## Elastic constant C33, Drude plasma energy and product of resistivity and mean free path of crystals that contain copper

This table gives calculated elastic constant C33, Drude plasma energy and product of resistivity and mean free path for 9 crystals that contain copper. The method is PBEsol, and the calculations were done in the unnamed code. Unlike the other columns, the mean atomic mass needs no calculation. The formula fixes it.

```
crystal    structure  C33 (GPa)  Drude plasma energy (eV)  mean atomic mass (u)  resistivity × mean free path (×10⁻¹⁶ Ω m²)
Al3NiCuRu       P3m1      324.5                     5.333                    51                                        9.51
TiCuMo        P4/nmm      309.7                     4.636                    69                                       11.16
Al2CuRu3      P4/mmm      306.6                     6.055                    70                                        6.03
Zn2CdCu       P4/mmm       96.5                     8.307                    77                                       10.71
TiCuRu2       P4/mmm      266.6                     5.139                    78                                        7.09
Nb2CuRu       P4/mmm      242.2                     5.003                    88                                        9.74
CuAuPd2Sn       P3m1      230.5                     6.253                   118                                        9.93
AlCuAu2        I-4m2      219.1                     6.491                   121                                       12.07
Ta2CuW        P4/mmm      310.9                     5.025                   152                                        8.65
```

The elastic constant C33 mostly runs against the Drude plasma energy. A higher Drude plasma energy usually comes with a lower elastic constant C33. Compare Al3NiCuRu with Nb2CuRu. With 5.333 eV against 5.003 eV, Al3NiCuRu has the higher Drude plasma energy. Its elastic constant C33, however, is higher, at 324.5 GPa against 242.2 GPa. The elastic constant C33 ranges from 96.5 GPa for Zn2CdCu to 324.5 GPa for Al3NiCuRu.